The formation energy and Poisson's ratio of crystals that contain tellurium

For this report, the formation energy and Poisson's ratio of 10 crystals that contain tellurium were calculated with PBEsol using GPAW 26.7.0, and the results are collected in the following table.

```json
[
  {"crystal": "Pd2PtTe6 (R-3)", "formation energy (eV/atom)": -0.39, "Poisson's ratio": 0.2914},
  {"crystal": "Ge3Te2S (Cm)", "formation energy (eV/atom)": -0.15, "Poisson's ratio": 0.2186},
  {"crystal": "Mg2ZnCdTe4 (P-4m2)", "formation energy (eV/atom)": -0.59, "Poisson's ratio": 0.3436},
  {"crystal": "Mg6SiTe2C (Fm-3m)", "formation energy (eV/atom)": -0.26, "Poisson's ratio": 0.2519},
  {"crystal": "PdPt2Te6 (R-3)", "formation energy (eV/atom)": -0.40, "Poisson's ratio": 0.2736},
  {"crystal": "Zn4TeS3 (P3m1)", "formation energy (eV/atom)": -0.66, "Poisson's ratio": 0.3087},
  {"crystal": "InTlTe5 (I-4)", "formation energy (eV/atom)": -0.11, "Poisson's ratio": 0.2120},
  {"crystal": "Zn2TeS (R3m)", "formation energy (eV/atom)": -0.54, "Poisson's ratio": 0.3009},
  {"crystal": "BaTe2S (P-42_1m)", "formation energy (eV/atom)": -0.85, "Poisson's ratio": 0.2972},
  {"crystal": "Tl2Te5 (I4/m)", "formation energy (eV/atom)": -0.02, "Poisson's ratio": 0.2356}
]
```

There is a tendency in the table for a higher formation energy to go together with a lower Poisson's ratio, even if not every crystal fits it. Mg2ZnCdTe4 does not follow this trend, however: its formation energy is higher than that of BaTe2S (-0.59 eV/atom against -0.85 eV/atom), yet its Poisson's ratio, 0.3436, is higher than the 0.2972 of BaTe2S.